The table below lists the density, mean nearest-neighbour distance and formation energy of 7 crystals that contain zinc, all calculated with r2SCAN in the unnamed plane-wave code.

```
crystal	density (g/cm³)	mean nearest-neighbour distance (Å)	formation energy (eV/atom)
Ac2ZnHg (Heusler)	9.51	3.44	-0.397
HfZn3AlGa2 (P1)	7.24	2.75	-0.184
Zn2Ge2Pb (I4/mmm)	7.92	2.71	0.149
Zn4Ni2PdPt (Pmmm)	10.99	2.55	-0.416
ZnCd3SeS3 (Imm2)	4.87	2.44	-0.830
Mg4ZnO5 (Immm)	4.29	2.10	-2.686
ZnIn2SnO6 (P-6m2)	6.68	2.04	-1.612
```

The mean nearest-neighbour distance and the formation energy mostly rise together here. Not every pair fits. Ac2ZnHg has a mean nearest-neighbour distance of 3.44 Å and Zn2Ge2Pb one of 2.71 Å, so the mean nearest-neighbour distance of Ac2ZnHg is larger, but the formation energy of Ac2ZnHg is lower: -0.397 eV/atom, compared with 0.149 eV/atom for Zn2Ge2Pb. The formation energy spans from -2.686 eV/atom for Mg4ZnO5 to 0.149 eV/atom for Zn2Ge2Pb.